We compute the Fermi velocity, density and volume per atom of 6 crystals of space group P6_3/mmc with r2SCAN, using VASP, and collect the results in the table.

| crystal | mean Fermi velocity (×10⁵ m/s) | density (g/cm³) | volume per atom (Å³) |
|---|---|---|---|
| MgB | 11.20 | 2.21 | 13.169 |
| Ru | 5.33 | 12.35 | 13.593 |
| TaGa | 4.12 | 9.52 | 21.858 |
| TiSb | 2.12 | 5.26 | 26.768 |
| ThSi | 3.34 | 6.38 | 33.838 |
| KS | 0.70 | 1.44 | 40.952 |

KS shows the largest volume per atom in the table (40.952 Å³), while MgB shows the smallest (13.169 Å³). Where the volume per atom is larger, the Fermi velocity is usually lower. One exception involves ThSi and TiSb. The volume per atom of ThSi is larger (33.838 Å³ against 26.768 Å³), but its Fermi velocity is higher (3.34 ×10⁵ m/s against 2.12 ×10⁵ m/s).